**Crystals that contain antimony, calculated mean nearest-neighbour distance, shear modulus, bulk modulus and formation energy**

Below are mean nearest-neighbour distance, shear modulus, bulk modulus and formation energy of 19 crystals that contain antimony. All values come from SevenNet-l3i5 calculations in SevenNet 0.13.0.

| crystal | mean nearest-neighbour distance (Å) | shear modulus (GPa) | bulk modulus (GPa) | formation energy (eV/atom) |
|---|---|---|---|---|
| AlSb3As4 (Pmm2) | 2.64 | 18.5 | 34.01 | -0.0515 |
| Al5GaSb3As3 (Pm) | 2.56 | 23.1 | 57.22 | -0.2892 |
| Al3InSb2As2 (Pmm2) | 2.60 | 20.2 | 53.38 | -0.2628 |
| LaMoSb3 (Pbcm) | 2.95 | 27.6 | 68.08 | -0.5104 |
| AlTlSb2 (P-4m2) | 2.77 | 10.6 | 37.07 | -0.0327 |
| AlGa3In2Sb6 (Cm) | 2.72 | 15.8 | 33.18 | -0.1250 |
| In4SbAs3 (Cmmm) | 2.88 | 17.5 | 54.81 | -0.0343 |
| Y2AlRe2Sb (Amm2) | 2.76 | 39.8 | 127.01 | -0.3219 |
| GaIn3Sb4 (P-43m) | 2.78 | 13.3 | 35.29 | -0.1200 |
| TaSbO5 (P1) | 1.95 | 72.6 | 175.39 | -2.0304 |
| AlIn4SbAs4 (Cm) | 2.62 | 21.2 | 50.22 | -0.2471 |
| Sr2BiSbO6 (C2/m) | 2.16 | 41.8 | 123.34 | -2.0514 |
| In6Sb3AsP2 (Pmm2) | 2.70 | 18.9 | 43.75 | -0.1643 |
| MnCoBi2Sb2 (Pm) | 2.62 | 21.6 | 62.08 | 0.0135 |
| AlIn6Sb7 (R3) | 2.81 | 12.8 | 38.03 | -0.1250 |
| ZnGeSbP (I2_12_12_1) | 2.47 | 20.5 | 54.73 | -0.0680 |
| Ga4InSb5 (Imm2) | 2.70 | 16.3 | 26.72 | -0.1253 |
| In2SbP (R-3m) | 2.85 | 17.7 | 59.36 | -0.0304 |
| Al3GaIn2Sb3As3 (Cm) | 2.59 | 20.7 | 50.64 | -0.2346 |

The formation energy and the shear modulus largely run against each other: a higher formation energy usually comes with a lower shear modulus. MnCoBi2Sb2 departs from this. Its formation energy is higher than that of Ga4InSb5 (0.0135 eV/atom against -0.1253 eV/atom), yet its shear modulus is higher (21.6 GPa against 16.3 GPa). TaSbO5 and Sr2BiSbO6 match closely in formation energy, at -2.0304 eV/atom and -2.0514 eV/atom, while their shear modulus values, 72.6 GPa and 41.8 GPa, are clearly apart.